### Band gaps computed for crystals of space group Pmm2 that contain oxygen

This file covers 15 crystals of space group Pmm2 that contain oxygen. Their band gaps are results of calculations with PBEsol in Quantum ESPRESSO, not measured values. Before the present calculations, each structure was relaxed with PBE. Mean atomic masses are included for reference. They follow from the formula of each crystal.

| crystal | band gap (eV) | mean atomic mass (u) |
|---|---|---|
| YTlSeO | 0.450 | 97.1 |
| ScTaPb2O6 | 2.456 | 73.6 |
| NbFePb2O6 | 0.634 | 65.9 |
| Ta2O5 | 1.967 | 63.1 |
| KLaHf2O6 | 3.586 | 63.1 |
| BaZr2PbO6 | 3.277 | 62.3 |
| Zr2SnPbO6 | 1.606 | 60.4 |
| Ba2ScTaO6 | 1.413 | 59.7 |
| Ta3NbO10 | 1.749 | 56.8 |
| ZrHf2NbO8 | 0.000 | 55.8 |
| Ba2TiSnO6 | 1.636 | 53.7 |
| ZrHfNb2O8 | 0.000 | 48.6 |
| Zr3HfO8 | 4.090 | 48.3 |
| Zr2HfTiO8 | 2.300 | 44.7 |
| Mg2ScTaO6 | 2.570 | 37.1 |

ZrHfNb2O8 and Zr3HfO8 differ little in the mean atomic mass, at 48.6 u and 48.3 u, but their band gap, 0.000 eV and 4.090 eV, is distinctly different. No systematic connection between the mean atomic mass and the band gap is apparent in these data. The 4 crystals that contain niobium have a mean band gap of 0.596 eV, compared with 2.305 eV for the others.